For 8 crystals that contain titanium, we collect here the density and mean nearest-neighbour distance as obtained from PET-MAD-S 1.6 calculations carried out in UPET 0.3.1. The mean atomic mass listed in the table follows from the formula alone and was not computed.

```
crystal    structure  mean atomic mass (u)  density (g/cm³)  mean nearest-neighbour distance (Å)
ZrHfTi2O8         P2                  41.1            5.343                               1.9504
Hf3TiO8        I-42m                  59.3            9.047                               1.9740
ZrHfTi2O8      P-4m2                  41.1            6.457                               1.9760
TiO2        fluorite                  26.6            4.799                               2.0781
Hf2TiNbN4       Cmmm                  69.2           10.512                               2.1879
Hf2TiN3         Immm                  74.5           11.239                               2.2040
TiW2MoGe8         Pm                  91.0            9.558                               2.5954
Ti2TaCu3        P3m1                  77.9            8.781                               2.6422
```

The largest mean nearest-neighbour distance in the table belongs to Ti2TaCu3 (2.6422 Å), and the smallest to ZrHfTi2O8 (P2) (1.9504 Å). A higher mean atomic mass generally goes along with a larger mean nearest-neighbour distance in this set. An example of an exception is provided by Hf3TiO8 and TiO2. The mean atomic mass is higher for Hf3TiO8 (59.3 u) than for TiO2 (26.6 u), but the mean nearest-neighbour distance is smaller for Hf3TiO8, at 1.9740 Å against 2.0781 Å.